Selected crystals of three elements: calculated densities of states near the Fermi level

The table lists the densities of states near the Fermi level of 10 crystals of three elements, calculated with LDA in FLEUR. The atomic positions and cell shapes come from an earlier relaxation with PBE. The mean atomic mass is not a calculated result. It follows from the chemical formula.

```
crystal   structure  mean atomic mass (u)  DOS within 0.2 eV of the Fermi level (states/eV per atom)
Co2AgRh        P3m1                 82.16                                                      0.869
CeZnCu         Imm2                 89.68                                                      2.101
TiNiSi4        F222                 36.48                                                      0.604
Cd2RhW      Heusler                127.89                                                      1.986
Ti2CrSi6       C222                 35.14                                                      0.366
AlPtW6         Pm-3                165.64                                                      0.443
SrPbP         P-6m2                108.60                                                      0.337
Cd2SbI         R-3m                118.37                                                      0.318
V6PdPt       P4/mmm                 75.89                                                      1.284
Mn6SiGe      P4/mmm                 53.79                                                      1.201
```

Sorting by mean atomic mass does not bring the values of density of states near the Fermi level into any recognizable order. The density of states near the Fermi level is highest for CeZnCu and lowest for Cd2SbI, at 2.101 states/eV per atom and 0.318 states/eV per atom respectively.